Results for crystals that contain antimony: maximum zone-centre phonon frequency without LO shift, minimum optical phonon frequency and mean nearest-neighbour distance

For 8 crystals that contain antimony we calculated maximum zone-centre phonon frequency without LO shift, minimum optical phonon frequency and mean nearest-neighbour distance with vdW-DF-C09, using SIESTA 5.4.2, and collected the results in the table.

| crystal | structure | max. phonon at Γ, no LO shift (cm⁻¹) | min. optical phonon at Γ (cm⁻¹) | mean nearest-neighbour distance (Å) |
|---|---|---|---|---|
| BiSbTe3 | R3m | 155.03 | 43.64 | 3.09 |
| InBSbN | P3m1 | 841.95 | 61.55 | 1.91 |
| Li2NbSbO6 | R-3 | 803.59 | 87.99 | 1.97 |
| Li2SbPO6 | R-3 | 775.60 | 107.91 | 1.80 |
| RuSb2 | Pnnm | 247.18 | 88.94 | 2.64 |
| Li2VSbO6 | R-3 | 775.14 | 141.47 | 1.90 |
| AlGa2SbAs2 | P3m1 | 364.06 | 48.39 | 2.51 |
| AlSb | wurtzite | 323.73 | 50.66 | 2.68 |

There is a tendency for the maximum zone-centre phonon frequency without LO shift to be lower in crystals whose mean nearest-neighbour distance is larger. An exception appears with InBSbN (mean nearest-neighbour distance 1.91 Å, maximum zone-centre phonon frequency without LO shift 841.95 cm⁻¹) and Li2SbPO6 (mean nearest-neighbour distance 1.80 Å, maximum zone-centre phonon frequency without LO shift 775.60 cm⁻¹): the crystal with the larger mean nearest-neighbour distance, InBSbN, has the higher maximum zone-centre phonon frequency without LO shift. For the mean nearest-neighbour distance, the two ends of the table are Li2SbPO6 at 1.80 Å and BiSbTe3 at 3.09 Å.